Table contents: defect formation energy and maximum shift of a host atom of 16 point defects in crystals that contain aluminium, from MACE-MPA-0 calculations performed with MACE.

```
crystal,crystal structure,defect,defect formation energy (eV),max. shift of a host atom (Å)
AlIn3O6,R3,"Li interstitial, cell of 41 atoms",-0.67,0.33
Al3Ni2Cu,P4mm,"Ni-on-Cu antisite, cell of 24 atoms",-0.51,0.08
AlCo,C2/m,"Al-on-Co antisite, cell of 36 atoms",-0.38,0.15
Nb2AlCu,Pmmm,"H interstitial, cell of 33 atoms",-0.30,0.09
Al2GaInSe6,R3,"In interstitial, cell of 31 atoms",0.17,0.65
AlGaIn2As4,R3m,"Ga-on-Al antisite, cell of 32 atoms",0.25,0.02
Al5BP6,Cm,"Al interstitial, cell of 37 atoms",0.37,2.06
Al2InSb3,P3m1,"In-on-Sb antisite (next to 1 Al and 3 In), cell of 24 atoms",1.11,0.09
Al2Cu,CdI2 type,"Cu interstitial, cell of 28 atoms",1.25,0.32
AlIn5As6,P3m1,"Al-on-As antisite (site 4 of 6), cell of 36 atoms",1.53,0.02
TiTaAl6,P4/mmm,"Al vacancy (next to 8 Al and 4 Ti), cell of 31 atoms",2.16,0.03
AlP,NiAs type,"Al-on-P antisite, cell of 72 atoms",2.54,0.20
Al4C3,C2/m,"Al vacancy (site 2 of 2), +1.2% biaxial strain in the (11-20) plane, cell of 27 atoms",3.65,0.32
ScAl2N3,P6_3mc,"Sc interstitial, cell of 49 atoms",3.69,1.08
Al3InO6,Cm,"Al vacancy (site 1 of 3), cell of 29 atoms",10.91,0.47
ScAl2InO6,R3,"Al vacancy (site 1 of 2), cell of 39 atoms",11.11,0.30
```

Defect formation energy varies independently of maximum shift of a host atom across the listed crystals, as far as the table shows.

Defects are treated in the neutral charge state. Formation energies are given relative to the pure elements as reservoirs.